## Calculated formation energy and minimum direct gap of crystals that contain nitrogen

Below are 7 crystals that contain nitrogen with their formation energy and minimum direct gap, all calculated with WC using GPAW.

```
crystal  structure  formation energy (eV/atom)  minimum direct gap (eV)
Zr3N4        Fd-3m                      -1.641                     0.67
TiSi5N8      F-43m                      -1.055                     3.17
HfSi5N8      F-43m                      -1.013                     3.34
ZrSi5N8      F-43m                      -1.006                     3.42
BNO4           I-4                      -0.819                     6.61
Si5PbN8      F-43m                      -0.636                     2.42
Si5CN8       F-43m                      -0.626                     1.96
```

- Si5CN8 has the highest formation energy in the table, -0.626 eV/atom. Zr3N4 has the lowest formation energy, -1.641 eV/atom.
- The formation energy gives no clear guide to the minimum direct gap here.
- Across TiSi5N8 -1.055 eV/atom, ZrSi5N8 -1.006 eV/atom, HfSi5N8 -1.013 eV/atom, where one element moves down its group, the formation energy shows no steady trend.